Calculated mean nearest-neighbour distance, effective hole mass, maximum zone-centre phonon frequency without LO shift and density of crystals that contain germanium

Calculations with rVV10 in the unnamed code provide the mean nearest-neighbour distance, effective hole mass, maximum zone-centre phonon frequency without LO shift and density of 9 crystals that contain germanium, which are set out in the table below.

| crystal | structure | mean nearest-neighbour distance (Å) | hole mass (mₑ) | max. phonon at Γ, no LO shift (cm⁻¹) | density (g/cm³) |
|---|---|---|---|---|---|
| Ge2As2Te5 | P-3m1 | 2.96 | 0.1 | 176.01 | 5.927 |
| Sc2Ge2Te5 | P-3m1 | 2.96 | 0.8 | 227.18 | 5.414 |
| Sc2Ge2Se5 | P-3m1 | 2.76 | 0.6 | 263.76 | 4.768 |
| Ge4TeSe2S | Pm | 2.58 | 0.5 | 272.58 | 4.898 |
| GeSnBr4 | P4/nmm | 2.80 | 0.4 | 274.51 | 3.703 |
| ScGe2SbS5 | P3m1 | 2.66 | 1.3 | 313.21 | 3.925 |
| GeS2 | Ibam | 2.27 | 1.7 | 419.79 | 2.923 |
| SiGe | P3m1 | 2.42 | 0.1 | 458.95 | 3.750 |
| Ge7SnO8 | Cm | 1.97 | 0.6 | 631.07 | 4.582 |

- The highest density in the table is found for Ge2As2Te5, namely 5.927 g/cm³, and the lowest for GeS2, namely 2.923 g/cm³.
- As a rough tendency, rather than a strict rule, the density is lower for those crystals whose maximum zone-centre phonon frequency without LO shift is higher.
- An exception can be seen in Ge7SnO8 compared with GeSnBr4, since Ge7SnO8 has a higher maximum zone-centre phonon frequency without LO shift (631.07 cm⁻¹ as opposed to 274.51 cm⁻¹) but a higher density (4.582 g/cm³ as opposed to 3.703 g/cm³).
- The 3 crystals that contain tellurium have a mean density of 5.413 g/cm³, while the remaining ones have a mean of 3.942 g/cm³.